Each row gives the calculated elastic constant C33 and Young's modulus of one of 13 crystals that contain phosphorus (PBEsol, Quantum ESPRESSO 7.5).

| crystal | C33 (GPa) | Young's modulus (GPa) |
|---|---|---|
| CuGeP2 (I-42d) | 126.43 | 52 |
| In7As6P (R3m) | 105.39 | 70 |
| AlGa2SbP2 (P3m1) | 141.85 | 98 |
| In2BP3 (I-4m2) | 155.52 | 104 |
| Al2Ga2InP5 (I-4m2) | 122.86 | 114 |
| AlGa2P3 (I-4m2) | 131.81 | 126 |
| Al2PN (P3m1) | 251.02 | 144 |
| InB2P3 (I-4m2) | 240.09 | 180 |
| InPt5P (P4/mmm) | 349.44 | 185 |
| InBPN (P3m1) | 372.20 | 193 |
| NbP (WC type) | 413.70 | 301 |
| AlB2PN2 (I-4m2) | 397.96 | 396 |
| B2PN (R3m) | 613.94 | 439 |

Broadly, Young's modulus and elastic constant C33 rise together, so a higher Young's modulus usually means a higher elastic constant C33. Compare Al2Ga2InP5 and AlGa2SbP2: the Young's modulus is 114 GPa against 98 GPa, so higher for Al2Ga2InP5, but the elastic constant C33 of Al2Ga2InP5, 122.86 GPa, is lower than the 141.85 GPa of AlGa2SbP2. The same holds for AlGa2P3 relative to In2BP3: with 126 GPa against 104 GPa, AlGa2P3 has the higher Young's modulus, and its elastic constant C33 is nevertheless lower, at 131.81 GPa against 155.52 GPa.

Calculations of this kind leave open whether all these crystals can be made. Some are known only on paper.